The following minimum direct gap, effective electron mass and mean nearest-neighbour distance of 16 crystals of three elements come from calculations I ran in VASP 6.6.1 with r2SCAN.

| crystal | minimum direct gap (eV) | electron mass (mₑ) | mean nearest-neighbour distance (Å) |
|---|---|---|---|
| KBH4 (F-43m) | 6.798 | 0.6 | 1.484 |
| KGaF4 (I-4m2) | 6.136 | 0.7 | 1.950 |
| YB3O6 (Ibam) | 5.881 | 0.9 | 1.476 |
| Na3LiCl4 (P-43m) | 5.718 | 0.5 | 2.495 |
| CaBrCl (Cmmm) | 5.394 | 0.7 | 2.794 |
| HfSiO4 (I-4m2) | 4.513 | 1.5 | 1.825 |
| CaZrO3 (cubic perovskite) | 4.218 | 0.5 | 2.228 |
| NaCaBr3 (cubic perovskite) | 4.140 | 0.4 | 3.057 |
| SiGeO4 (I4_1md) | 3.929 | 0.4 | 1.785 |
| KTaO3 (Pnma) | 2.232 | 0.9 | 2.067 |
| Ga4SnSe7 (Pc) | 2.152 | 0.3 | 2.428 |
| SiSn3C4 (P-43m) | 2.014 | 0.6 | 2.022 |
| Cd2As3I (C2/c) | 1.486 | 0.3 | 2.608 |
| ZnCd5Te6 (P31m) | 1.252 | 0.1 | 2.760 |
| Al2TeC (I-42d) | 1.075 | 0.3 | 2.175 |
| Zn4HgTe5 (R3m) | 0.863 | 0.1 | 2.662 |

At the top end of minimum direct gap is KBH4 with 6.798 eV. At the bottom end is Zn4HgTe5 with 0.863 eV. Crystals with a larger minimum direct gap mostly have a larger effective electron mass as well. The tendency does not hold for Na3LiCl4 and KTaO3. Although Na3LiCl4 has the larger minimum direct gap, 5.718 eV compared with 2.232 eV, its effective electron mass of 0.5 mₑ is smaller than the 0.9 mₑ of KTaO3. I see the same kind of exception when comparing KBH4 with HfSiO4. The minimum direct gap of KBH4 is larger, 6.798 eV against 4.513 eV, yet the effective electron mass of KBH4 is smaller, 0.6 mₑ against 1.5 mₑ for HfSiO4. Among the 3 entries that contain tellurium, the minimum direct gap averages 1.063 eV. The remaining crystals average 4.201 eV.